Computed values of mean nearest-neighbour distance and work function for films with (100) faces that contain arsenic

The table lists the mean nearest-neighbour distance and work function of 10 films with (100) faces that contain arsenic, calculated with PBE in Quantum ESPRESSO.

| crystal | crystal structure | film | mean nearest-neighbour distance (Å) | work function (eV) |
|---|---|---|---|---|
| B3AsN2(100) | C2/m | 5.4 Å | 1.60 | 5.12 |
| Ga3AsN2(100) | I-4m2 | 3.5 Å | 1.96 | 3.86 |
| HfGaNi2As(100) | I4mm | 7.6 Å | 2.38 | 3.96 |
| NbAs(100) | I4_1md | 6.9 Å | 2.57 | 4.57 |
| LaRh2As2(100) | P4/nmm | 8.7 Å | 2.58 | 3.94 |
| LaPd2As2(100) | I4/mmm | 4.3 Å | 2.59 | 4.49 |
| Pd2PbAs2(100) | P4/nmm | 8.8 Å | 2.63 | 4.57 |
| NbAs2(100) | C2/m | 16.4 Å | 2.64 | 4.65 |
| In2BiAs(100) | – | 10 Å, As at the surface | 2.86 | 4.23 |
| Cs2ZrAsP(100) | Immm | 10.4 Å | 2.92 | 2.80 |

Between mean nearest-neighbour distance and work function, the values in the table reveal no clear connection. With 5.12 eV, B3AsN2(100) has the largest work function of all, while the work function of Cs2ZrAsP(100), 2.80 eV, is the smallest in the table.